Results for crystals that contain molybdenum: density and volume per atom

The table below lists the density and volume per atom of 7 crystals that contain molybdenum, calculated with MACE-MPA-0 in MACE. The column for mean atomic mass is computed from the formula of each crystal and is independent of the method used.

| crystal | structure | density (g/cm³) | mean atomic mass (u) | volume per atom (Å³) |
|---|---|---|---|---|
| HfTaMoC3 | P3m1 | 12.02 | 81.9 | 11.314 |
| CrWMo2N4 | P3m1 | 10.38 | 60.5 | 9.677 |
| MoSiGe | Pmn2_1 | 7.20 | 65.6 | 15.114 |
| MnMo6Se8 | R-3 | 6.88 | 84.2 | 20.326 |
| NiMoP2 | P-3m1 | 6.74 | 54.1 | 13.332 |
| Au3Pt3Mo2 | P4mm | 17.00 | 171.0 | 16.699 |
| Hf2NbCr2MoN6 | Amm2 | 9.46 | 61.2 | 10.732 |

Crystals with a higher mean atomic mass tend to have a larger volume per atom as well, although the relation is not strict. Not every pair follows the trend, however. Hf2NbCr2MoN6 has a higher mean atomic mass than NiMoP2, with 61.2 u compared with 54.1 u, but its volume per atom of 10.732 Å³ is smaller than the 13.332 Å³ of NiMoP2. At the two ends of the range in volume per atom are CrWMo2N4, with 9.677 Å³, and MnMo6Se8, with 20.326 Å³.